# Calculated work function, surface energy and density of states near the Fermi level for films that contain ruthenium

This entry holds the work function, surface energy and density of states near the Fermi level of 14 films that contain ruthenium, as calculated with PBE in SIESTA.

```
crystal          crystal structure    film  work function (eV)  surface energy (J/m²)  DOS within 0.2 eV of the Fermi level (states/eV per atom)
FeRu(110)                CsCl type   8.4 Å               4.582                   2.48                                                       1.50
AlRu(110)                CsCl type   4.2 Å               4.555                   2.50                                                       1.51
Al2RhRu(110)                P4/mmm  10.6 Å               4.545                   2.26                                                       0.67
NiIrRu2Ge2(001)              P-4m2  12.5 Å               4.399                   1.51                                                       1.49
NiPtRu2(010)                  C2/m   4.0 Å               4.394                   2.66                                                       2.18
NiPd2RuGe2(100)             P4/nmm   5.5 Å               4.361                   1.43                                                       0.66
NbRu3(111)              Cu3Au type   4.5 Å               4.350                   2.32                                                       1.26
SrRuO3(001)                   Pnma  11.2 Å               4.170                   1.12                                                       0.48
Al4CoRu(11-20)                R-3m   6.1 Å               4.152                   1.54                                                       0.52
NbAl2Ru3(10-10)              P-3m1  15.0 Å               4.145                   2.63                                                       0.56
CuRu3(11-20)                 P-6m2   4.1 Å               4.116                   2.93                                                       1.52
TiTaCoRu(110)                 P4mm   8.7 Å               4.105                   2.30                                                       0.83
Ta4NiRu(100)                  I422   6.3 Å               3.428                   2.88                                                       1.05
SrHfRu2Ge2(100)             Pmn2_1   6.6 Å               2.914                   1.20                                                       0.49
```

The highest density of states near the Fermi level in the table belongs to NiPtRu2(010) (2.18 states/eV per atom), the lowest to SrRuO3(001) (0.48 states/eV per atom). On the whole, the density of states near the Fermi level rises with the surface energy: where the surface energy is higher, the density of states near the Fermi level is mostly higher too. For NbAl2Ru3(10-10) and NiIrRu2Ge2(001) the order is different: NbAl2Ru3(10-10) has the higher surface energy (2.63 J/m² versus 1.51 J/m²), while its density of states near the Fermi level (0.56 states/eV per atom) is lower than that of NiIrRu2Ge2(001) (1.49 states/eV per atom). A pair close in surface energy but not in density of states near the Fermi level is NiIrRu2Ge2(001) and Al4CoRu(11-20): surface energy 1.51 J/m² and 1.54 J/m², density of states near the Fermi level 1.49 states/eV per atom and 0.52 states/eV per atom.